## Results for crystals that contain rhodium: minimum optical phonon frequency, elastic constant C11 and Drude plasma energy

The table lists the minimum optical phonon frequency, elastic constant C11 and Drude plasma energy of 11 crystals that contain rhodium, calculated with PBEsol in the unnamed code.

| crystal | structure | min. optical phonon at Γ (cm⁻¹) | C11 (GPa) | Drude plasma energy (eV) |
|---|---|---|---|---|
| AgRhIr2 | P3m1 | 68.00 | 513 | 7.1 |
| TaAl2Rh | P4/mmm | 102.13 | 268 | 5.3 |
| Al2PtRh | P4/mmm | 104.07 | 216 | 6.3 |
| SrRhGe3 | I4mm | 104.48 | 143 | 4.2 |
| TaCuRhRu | P4mm | 115.18 | 341 | 3.9 |
| NbCuRhRu | P4mm | 127.28 | 321 | 4.0 |
| RhRu3 | P-6m2 | 129.09 | 600 | 7.5 |
| TiAlCuRh | P4mm | 130.28 | 247 | 4.4 |
| Al3Ni2Rh | P-3m1 | 140.29 | 311 | 6.2 |
| Al4CuRh | I422 | 143.17 | 165 | 6.3 |
| AlRh2Mo | P4/mmm | 144.54 | 476 | 5.2 |

Across the table the Drude plasma energy ranges from 3.9 eV for TaCuRhRu to 7.5 eV for RhRu3. No clear trend connects the elastic constant C11 with the Drude plasma energy here. Crystals that contain copper (4 of them) average 4.7 eV in Drude plasma energy, compared with 6.0 eV for the remaining entries.